The table below collects the surface energy, electron affinity and band gap for 20 films with (110) faces. Every value comes from a PBEsol calculation carried out in VASP 6.6.1.

| crystal | crystal structure | film | surface energy (J/m²) | electron affinity (eV) | band gap (eV) |
|---|---|---|---|---|---|
| CsCl(110) | CsCl type | 17.3 Å | 0.2 | 0.9 | 4.51 |
| In2AsP(110) | I-42d | 4.2 Å | 0.5 | 3.6 | 1.60 |
| LiI(110) | rock salt | 4.2 Å | 0.2 | 2.1 | 3.83 |
| AlGaInP3(110) | C222_1 | 15.9 Å | 1.3 | 4.4 | 0.70 |
| GaAs(110) | zinc blende | 6.0 Å | 0.7 | 4.8 | 0.16 |
| MgGeAs2(110) | I-42d | 4.2 Å | 0.6 | 4.3 | 1.09 |
| Sr2SnO4(110) | Cmce | 13.0 Å | 1.2 | 2.9 | 2.38 |
| InAs(110) | zinc blende | 4.4 Å | 0.5 | 3.6 | 1.51 |
| MgCdS2(110) | P4/mmm | 10.6 Å | 0.4 | 4.5 | 0.37 |
| Sc4AlN5(110) | I4/m | 19.6 Å | 2.2 | 3.1 | 0.36 |
| YSc4N5(110) | I4/m | 10.2 Å | 2.0 | 3.4 | 0.46 |
| HfSi2C3(110) | Cmc2_1 | 9.9 Å | 2.3 | 3.1 | 0.60 |
| Cs3I2Br(110) | P4/mmm | 9.4 Å | 0.1 | 1.5 | 3.53 |
| GaInP2(110) | I-42d | 6.0 Å | 0.8 | 4.8 | 0.53 |
| InAlN2(110) | I-42d | 6.6 Å | 1.9 | 4.3 | 0.99 |
| AlAgSe2(110) | I-42d | 8.4 Å | 0.4 | 4.0 | 1.73 |
| ReMoTe2S2(110) | Imm2 | 10.1 Å | 0.6 | 4.6 | 0.15 |
| ZnTe(110) | zinc blende | 4.3 Å | 0.3 | 3.0 | 2.31 |
| ZnSe(110) | zinc blende | 12.2 Å | 0.4 | 4.0 | 1.70 |
| Y2Sc2InN5(110) | I4mm | 4.7 Å | 1.0 | 2.6 | 0.63 |

The 3 crystals that contain gallium have a mean electron affinity of 4.7 eV, compared with 3.3 eV for the rest. Across the table, crystals with a larger band gap tend to have a smaller electron affinity, although the trend is not strict. An example that runs the other way is MgGeAs2(110), whose band gap of 1.09 eV is larger than the 0.36 eV of Sc4AlN5(110), while its electron affinity, 4.3 eV, is larger than the 3.1 eV found for Sc4AlN5(110).